Films with (11-20) faces: ionisation energy and band gap

Calculated values of ionisation energy and band gap for 17 films with (11-20) faces are collected in the table. The calculations used revPBE in GPAW. All structures come from an earlier relaxation with PBEsol, a different method.

```
crystal           crystal structure             film  ionisation energy (eV)  band gap (eV)
CsRbSnF6(11-20)                P3m1            6.2 Å                    7.47          5.259
BN(11-20)                  wurtzite           12.7 Å                    6.56          4.066
MgZn2CdS4(11-20)               P3m1            5.9 Å                    6.04          2.688
Zn4SeS3(11-20)                 P3m1            7.7 Å                    6.00          2.669
MgZnHgS3(11-20)                P3m1            7.9 Å                    6.00          1.975
Zn2PI(11-20)                    R3m            4.0 Å                    5.69          2.778
MgZnO2(11-20)                  P3m1            4.9 Å                    5.58          2.328
ZnHgSe2(11-20)                 P3m1            8.3 Å                    5.51          1.380
Al2GaP3(11-20)                 P3m1            5.8 Å                    5.40          0.435
AlGaSbP(11-20)                  R3m            8.2 Å                    4.94          0.918
ZnSnTeC(11-20)                  R3m            3.8 Å                    4.92          1.351
Ga2SbAs(11-20)                  R3m            4.2 Å                    4.77          1.363
Si2GeSn(11-20)                  R3m  6.1 Å, H-capped                    4.66          1.546
In3Sb2As(11-20)                P3m1            4.5 Å                    4.64          1.321
Ga2InSbP2(11-20)               P3m1            8.1 Å                    4.64          0.915
VInC2(11-20)                    R3m            8.5 Å                    3.92          0.185
Y2H2C(11-20)                  P-3m1            7.3 Å                    2.22          0.154
```

With 5.259 eV, CsRbSnF6(11-20) has the largest band gap in the table, while Y2H2C(11-20) has the smallest, 0.154 eV. On the whole, the crystals with a higher ionisation energy are also those with a larger band gap, with some exceptions.

Compare Al2GaP3(11-20) with Si2GeSn(11-20): Al2GaP3(11-20) has the higher ionisation energy, 5.40 eV against 4.66 eV, and still its band gap (0.435 eV) is smaller than that of Si2GeSn(11-20) (1.546 eV). For the 3 crystals that contain carbon, the mean band gap comes to 0.563 eV. The other crystals give a mean of 2.117 eV.